Below are 10 crystals that contain aluminium. Their minimum direct gaps come from MS2 calculations run in GPAW 26.7.0. Before these calculations, the structures had been relaxed with r2SCAN. The mean atomic mass needs no calculation of the crystal. It is fixed by the chemical formula.

| crystal | structure | mean atomic mass (u) | minimum direct gap (eV) |
|---|---|---|---|
| ScAlBN3 | P3m1 | 20.79 | 3.0 |
| Ga3AlN4 | Cm | 36.52 | 2.6 |
| YAlBN3 | P3m1 | 28.12 | 2.2 |
| Al4AsP3 | Amm2 | 34.47 | 1.8 |
| Al5InN6 | P3m1 | 27.81 | 1.6 |
| AlGa4InP6 | P3m1 | 50.54 | 1.5 |
| AlB2AsP2 | I-4m2 | 30.91 | 1.2 |
| AlIn2BN4 | Pm | 40.43 | 1.1 |
| AlGa4InN6 | P3m1 | 42.06 | 0.9 |
| AlGa4InAs6 | P3m1 | 72.52 | 0.5 |

Of the crystals in the table, ScAlBN3 has the largest minimum direct gap, 3.0 eV, and AlGa4InAs6 the smallest, 0.5 eV. The minimum direct gap and the mean atomic mass tend to run against each other. A larger minimum direct gap usually comes with a lower mean atomic mass. Compare Ga3AlN4 and Al5InN6: the minimum direct gap is 2.6 eV for Ga3AlN4 and 1.6 eV for Al5InN6, while the mean atomic mass is 36.52 u and 27.81 u. So here the larger minimum direct gap goes with the higher mean atomic mass. A further case is AlGa4InP6 compared with AlIn2BN4. Although AlGa4InP6 has the larger minimum direct gap of the two, at 1.5 eV against 1.1 eV, it shows the higher mean atomic mass, 50.54 u against 40.43 u. The series AlGa4InN6 0.9 eV, AlGa4InP6 1.5 eV, AlGa4InAs6 0.5 eV differs in one element only, taken from successive rows of one group. The minimum direct gap shows no steady trend. Whether every crystal listed here can actually be made is not something these calculations tell us. Some are known only on paper.